# Aluminium-doped crystals: distance to the site's neighbours and density of states near the Fermi level

All values in this table were calculated with GFN1-xTB, using tblite 0.8.0. It covers the distance to the site's neighbours and density of states near the Fermi level of 8 aluminium-doped crystals.

| crystal | crystal structure | defect | mean distance to neighbours (Å) | DOS within 0.4 eV of the Fermi level (states/eV per atom) |
|---|---|---|---|---|
| Ti2CuS4 | spinel | Al-doped, cell of 28 atoms | 2.238 | 1.19 |
| Si4Ge3C | P-43m | Al-doped, cell of 32 atoms | 2.264 | 0.26 |
| SiGe4C | P3m1 | Al-doped, cell of 24 atoms | 2.441 | 0.20 |
| Si3Ge4Sn | R3m | Al-doped, cell of 32 atoms | 2.499 | 0.14 |
| Si5Ge5SnC | Pm | Al-doped, cell of 24 atoms | 2.601 | 0.30 |
| SiGe4C5 | Cm | Al-doped, cell of 30 atoms | 2.053 | 0.10 |
| SiGe5C2 | P-42m | Al-doped, cell of 32 atoms | 2.413 | 0.18 |
| Si4Ge5Sn | R3m | Al-doped, cell of 30 atoms | 2.522 | 0.16 |

The upper end of the density of states near the Fermi level range was 1.19 states/eV per atom, for Al-doped Ti2CuS4. The lower end was 0.10 states/eV per atom, for Al-doped SiGe4C5. No clear relation between the distance to the site's neighbours and the density of states near the Fermi level was found in this table.